The volume per atom, density, formation energy and Young's modulus shown here were obtained from PET-OMat-S calculations in UPET for 17 crystals that contain indium.

```
crystal        structure  volume per atom (Å³)  density (g/cm³)  formation energy (eV/atom)  Young's modulus (GPa)
AlIn7Sb5P3          P3m1                31.820             5.00                     -0.1122                   50.4
GaInSbP             Pmm2                28.162             4.97                     -0.1538                   69.5
Y2Sc3InSb6            Cm                27.803             5.76                     -0.7779                   60.5
AlGaInSbAs2         Pmm2                27.724             4.82                     -0.2356                   73.2
Ga4In4SbAs7         Amm2                27.457             5.23                     -0.2360                   71.1
ErYInCd            F-43m                26.045             7.71                     -0.4308                   60.9
Al2Ga5In3As10         Pm                25.433             4.88                     -0.3140                   82.1
Al2Ga3InAs5P          Cm                24.120             4.50                     -0.3694                   92.5
In2NiSn           P4/mmm                21.338             7.92                      0.0265                   20.7
ZrHfInC            P-6m2                18.147             9.07                     -0.7442                  192.6
Sc4AlInFe2          Pmmm                18.052             4.98                     -0.3082                  119.4
Ga2InAsN2           P3m1                16.829             5.87                     -0.0915                  104.6
YScInN3               Cm                13.125             6.13                     -1.1317                  246.5
Sc3In2N5            C2/m                12.127             5.95                     -1.0440                  268.6
GaInN2            P4/mmm                11.611             7.60                      0.2114                  265.1
Sc2Al2InN5          C2/c                10.676             5.11                     -1.1226                  320.1
InBN2              P-4m2                10.202             6.25                      0.0054                  268.0
```

When the crystals were compared, those with a larger volume per atom mostly had a lower Young's modulus. The trend was broken by AlGaInSbAs2 and In2NiSn: although the volume per atom of AlGaInSbAs2 (27.724 Å³) was larger than that of In2NiSn (21.338 Å³), its Young's modulus (73.2 GPa) was higher than that of In2NiSn (20.7 GPa). Sc2Al2InN5 had the highest Young's modulus of all the crystals, 320.1 GPa, whereas the Young's modulus of In2NiSn was the lowest, 20.7 GPa.